## Crystals of space group R-3 that contain oxygen and their calculated volume per atom and minimum direct gap

Here we collect 8 crystals of space group R-3 that contain oxygen together with their volume per atom and minimum direct gap. Every value was calculated with r2SCAN, using VASP 6.6.1.

| crystal | volume per atom (Å³) | minimum direct gap (eV) |
|---|---|---|
| CaCdC2O6 | 11.9 | 5.0 |
| SnPbO3 | 17.2 | 3.7 |
| TiTeH2O6 | 8.4 | 3.0 |
| Li8PtO6 | 8.4 | 2.6 |
| SiGe3O8 | 8.3 | 2.4 |
| MgAg2C2O6 | 11.0 | 2.1 |
| NiSnO3 | 11.1 | 2.0 |
| AgSbO3 | 13.8 | 0.6 |

Knowing the volume per atom of a crystal in this table tells us little about its minimum direct gap. Of all the crystals in the table, CaCdC2O6 has the largest minimum direct gap, 5.0 eV, and AgSbO3 the smallest, 0.6 eV.